Calculations with r2SCAN-L in VASP were carried out for 9 crystals of space group P6_3/mmc, and the resulting volume per atom and density of states near the Fermi level are tabulated below. The mean atomic mass is included for reference. It is fixed by the formula and does not come from the calculations.

| crystal | volume per atom (Å³) | mean atomic mass (u) | DOS within 0.2 eV of the Fermi level (states/eV per atom) |
|---|---|---|---|
| Sn | 35.636 | 119 | 0.0 |
| Ag3Sn | 19.332 | 111 | 0.3 |
| Nb2AlN | 13.951 | 57 | 0.3 |
| GaSe | 25.258 | 74 | 0.4 |
| MoN | 10.113 | 55 | 0.4 |
| Ti2GaN | 12.939 | 45 | 0.4 |
| MoP | 14.615 | 63 | 0.5 |
| Ti2AlN | 13.049 | 34 | 0.5 |
| MoAs | 16.421 | 85 | 0.5 |

A tendency can be seen in the table: where the mean atomic mass is higher, the volume per atom is usually larger too. The trend does not hold for MoN and Ti2AlN: although MoN has the higher mean atomic mass of the two (55 u against 34 u), its volume per atom of 10.113 Å³ is smaller than the 13.049 Å³ of Ti2AlN. Of the crystals listed, Sn has the largest volume per atom (35.636 Å³), while MoN has the smallest volume per atom (10.113 Å³). Averaged over the 4 crystals that contain nitrogen, the volume per atom comes to 12.513 Å³, against 22.252 Å³ for the crystals that do not.